For 9 crystals of space group P-4m2, the table gives the band gap and mean nearest-neighbour distance obtained from PBE+D3(BJ) calculations in VASP.

| crystal | band gap (eV) | mean nearest-neighbour distance (Å) |
|---|---|---|
| Mg5ZnO6 | 2.452 | 1.972 |
| ZnHgCl4 | 2.269 | 2.416 |
| CuBiTe2 | 0.000 | 2.935 |
| CuAgBr2 | 0.735 | 2.648 |
| GaSbAs2 | 0.000 | 2.558 |
| MgZnO2 | 1.962 | 1.975 |
| CuHgBr2 | 0.000 | 2.833 |
| LiAlS2 | 2.522 | 2.311 |
| GaAlN2 | 2.808 | 1.909 |

Crystals with a larger band gap mostly have a smaller mean nearest-neighbour distance. With a band gap of 2.269 eV, ZnHgCl4 exceeds MgZnO2 (1.962 eV) in this respect, yet the mean nearest-neighbour distance of ZnHgCl4, 2.416 Å, is larger than that of MgZnO2, 1.975 Å. The mean nearest-neighbour distance ranges from 1.909 Å for GaAlN2 to 2.935 Å for CuBiTe2.

Band gaps calculated with PBE+D3(BJ) are usually smaller than measured ones.